Table: band gap and effective electron mass of crystals that contain sodium

This table gives calculated values of the band gap and effective electron mass for 9 crystals that contain sodium. All calculations were carried out with PBE in GPAW 26.7.0. The geometries come from an earlier relaxation with PBEsol.

```
crystal              band gap (eV)  electron mass (mₑ)
NaLi2F3 (P2/m)               7.665                 0.7
NaTi2BiO6 (P4/mmm)           2.034                 0.7
Na2TaNbO6 (R3)               2.659                 0.6
Na2SO4 (Cmcm)                5.222                 0.5
Na2NbSbO6 (R-3)              2.716                 0.5
NaH2N (Fddd)                 1.997                 0.4
Na3AgS2 (Ibam)               2.316                 0.4
CsNaPb2Cl6 (P4/mmm)          1.929                 0.3
NaCu3S2 (C2/m)               0.316                 0.2
```

Averaged over the 4 crystals that contain oxygen, the effective electron mass is 0.6 mₑ. The remaining crystals average 0.4 mₑ. As the effective electron mass becomes larger, the band gap mostly becomes larger too, with some exceptions. The trend does not hold everywhere. Compare NaTi2BiO6 and Na2SO4, with an effective electron mass of 0.7 mₑ and 0.5 mₑ respectively. Although NaTi2BiO6 has the larger effective electron mass, its band gap of 2.034 eV is smaller than the 5.222 eV found for Na2SO4.

Band gaps calculated with PBE are usually smaller than measured ones.